Calculations with rev-vdW-DF2 in Quantum ESPRESSO gave the formation energy and Fermi velocity of 6 crystals that contain lead, which are collected in the table. The mean atomic mass requires no calculation of the kind described here. It is fixed by the formula.

```
crystal           mean atomic mass (u)  formation energy (eV/atom)  mean Fermi velocity (×10⁵ m/s)
PbSe (CsCl type)                143.09                      −0.363                             4.7
SiPbSb2 (R3m)                   119.70                       0.259                             5.1
GePbAs2 (R3m)                   107.42                       0.130                             3.4
GeSnPbC (P3m1)                  102.64                       0.736                             3.4
GePbSeC (R3m)                    92.70                       0.359                             7.7
ZnPbS2 (P4mm)                    84.17                      −0.452                             4.9
```

Among these crystals the formation energy is highest for GeSnPbC (0.736 eV/atom) and lowest for ZnPbS2 (−0.452 eV/atom). In this table the mean atomic mass and the formation energy show no clear relation. A mean formation energy of 0.408 eV/atom is found for the 3 crystals that contain germanium, and one of −0.185 eV/atom for the others.